**Calculated minimum direct gap, ionisation energy, surface energy and electron affinity for films with (0001) faces**

This entry records minimum direct gap, ionisation energy, surface energy and electron affinity for 17 films with (0001) faces. None of the values are measured: each comes from a PBEsol calculation in VASP.

| crystal | crystal structure | film | minimum direct gap (eV) | ionisation energy (eV) | surface energy (J/m²) | electron affinity (eV) |
|---|---|---|---|---|---|---|
| TlMo3Te3(0001) | P6_3/m | 9.1 Å | 0.151 | 4.5 | 0.9 | 4.367 |
| RbMo3Te3(0001) | P6_3/m | 9.1 Å | 0.231 | 4.3 | 0.8 | 4.079 |
| Te(0001) | P3_121 | 11.9 Å | 0.497 | 5.2 | 0.3 | 5.048 |
| Na3Sb(0001) | P6_3/mmc | 18.9 Å | 0.519 | 2.8 | 0.3 | 2.314 |
| AlInTe3(0001) | R-3 | 6.5 Å | 0.603 | 5.1 | 0.2 | 4.741 |
| AlCoO3(0001) | R-3 | 17.1 Å | 0.727 | 5.9 | 1.6 | 5.226 |
| Ba3GaN3(0001) | P6_3/m | 5.7 Å | 0.888 | 2.7 | 0.4 | 1.949 |
| Mg2Pt3O8(0001) | R-3m | 14.5 Å | 1.296 | 6.7 | 0.7 | 5.409 |
| In2O3(0001) | R-3c | 9.7 Å | 1.428 | 6.6 | 1.2 | 5.167 |
| SnO2(0001) | P3_121 | 12.5 Å | 1.524 | 7.3 | 0.4 | 5.790 |
| YbMg2Sb2(0001) | P-3m1 | 22.2 Å | 1.624 | 3.8 | 0.6 | 2.899 |
| Lu2O3(0001) | P-3m1 | 11.4 Å | 3.663 | 6.5 | 0.9 | 2.926 |
| AlGaO3(0001) | R-3 | 8.8 Å | 3.697 | 6.7 | 1.1 | 2.962 |
| Y2O3(0001) | P-3m1 | 17.3 Å | 4.258 | 6.4 | 0.9 | 2.125 |
| LuOF(0001) | R-3m | 6.2 Å | 4.780 | 6.5 | 1.1 | 2.100 |
| CO2(0001) | P3_221 | 6.1 Å | 5.239 | 9.2 | −0.7 | 4.196 |
| LuF3(0001) | P-3c1 | 6.8 Å | 6.864 | 8.9 | 0.6 | 2.099 |

In this table there is no clear relation between surface energy and ionisation energy.